## Crystals with the zinc-blende structure: entropy at 298 K, Grüneisen parameter and formation energy

We list below the entropy at 298 K, Grüneisen parameter and formation energy of 11 crystals with the zinc-blende structure. None of these numbers is measured: all come from PBE calculations run in VASP 6.6.1.

\begin{tabular}{lrrr}
\hline
crystal & entropy at 298 K (J/(K·mol of atoms)) & Grüneisen parameter at 300 K & formation energy (eV/atom) \\
\hline
HgS & 45.2 & 0.7 & -0.12 \\
AlSb & 33.4 & 0.6 & -0.17 \\
InP & 32.8 & 0.7 & -0.23 \\
InAs & 40.0 & 0.7 & -0.24 \\
BP & 10.0 & 0.7 & -0.42 \\
ZnTe & 42.0 & 1.0 & -0.47 \\
CdS & 37.1 & 0.6 & -0.63 \\
ZnS & 30.2 & 0.9 & -0.80 \\
BeS & 15.2 & 0.8 & -1.06 \\
BN & 3.4 & 0.9 & -1.21 \\
AlN & 10.4 & 0.8 & -1.39 \\
\hline
\end{tabular}

As a rule of thumb, a higher formation energy goes with a higher entropy at 298 K in this table, with some exceptions. AlSb and ZnTe go against this. Although AlSb has the higher formation energy of the two (-0.17 eV/atom and -0.47 eV/atom), its entropy at 298 K of 33.4 J/(K·mol of atoms) is lower than the 42.0 J/(K·mol of atoms) of ZnTe. Of all the crystals in the table, HgS has the highest formation energy, -0.12 eV/atom, and AlN the lowest, -1.39 eV/atom. Consider the series ZnS -0.80 eV/atom, CdS -0.63 eV/atom, HgS -0.12 eV/atom. Here one element is replaced by the next one down its group, and each time the formation energy increases.